The mean nearest-neighbour distance, minimum optical phonon frequency and maximum zone-centre phonon frequency without LO shift of crystals that contain zirconium

The following table gives calculated mean nearest-neighbour distance, minimum optical phonon frequency and maximum zone-centre phonon frequency without LO shift for 19 crystals that contain zirconium. The calculations used PET-OMat-S as implemented in UPET 0.3.1.

| crystal | structure | mean nearest-neighbour distance (Å) | min. optical phonon at Γ (cm⁻¹) | max. phonon at Γ, no LO shift (cm⁻¹) |
|---|---|---|---|---|
| ZrTiInC | P-6m2 | 2.4332 | 59.8 | 577.69 |
| Zr3NiSi4 | Pm | 2.5095 | 103.2 | 404.91 |
| CaZrNi10 | P6/mmm | 2.4648 | 80.8 | 367.31 |
| ZrCr3B2 | P6/mmm | 2.2813 | 155.6 | 722.48 |
| ZrNbMo2Si4 | Pmmm | 2.5541 | -127.3 | 402.47 |
| Zr3Ta2Al | R32 | 3.0348 | 39.3 | 282.83 |
| MgZr2TiBi2 | Immm | 2.9929 | 50.1 | 282.75 |
| ZrTi2MoC4 | C2/m | 2.1789 | 143.0 | 695.69 |
| ZrHfTi2Si4 | Pmmm | 2.6293 | -60.4 | 361.34 |
| ZrTiVN3 | P3m1 | 2.1454 | 139.5 | 562.01 |
| ZrHfH2 | Pmm2 | 2.0213 | 44.2 | 1329.30 |
| ZrVNi4 | C2/m | 2.4903 | 125.1 | 287.55 |
| ZrTi2CrC4 | C2/m | 2.1438 | 108.8 | 706.74 |
| ZrNbAu2 | Amm2 | 2.8472 | 64.8 | 173.24 |
| Zr3Hf3N8 | R-3m | 2.1317 | 65.0 | 772.56 |
| ZrSn3Se8 | R-3m | 2.7388 | 30.7 | 221.13 |
| ZrTa2Nb2N5 | R-3m | 2.2135 | 67.9 | 520.34 |
| ZrAlB4 | Pmmm | 1.9920 | 109.6 | 933.06 |
| ZrTi2VN4 | P4/mmm | 2.0732 | 118.4 | 632.92 |

The mean nearest-neighbour distance ranges from 1.9920 Å for ZrAlB4 to 3.0348 Å for Zr3Ta2Al. As the maximum zone-centre phonon frequency without LO shift increases, the mean nearest-neighbour distance tends to decrease. ZrCr3B2 has a higher maximum zone-centre phonon frequency without LO shift than ZrTiVN3 (722.48 cm⁻¹ against 562.01 cm⁻¹), yet its mean nearest-neighbour distance is larger, at 2.2813 Å against 2.1454 Å. In the table, negative phonon frequencies denote imaginary frequencies, which indicate that the structure is not stable in this form.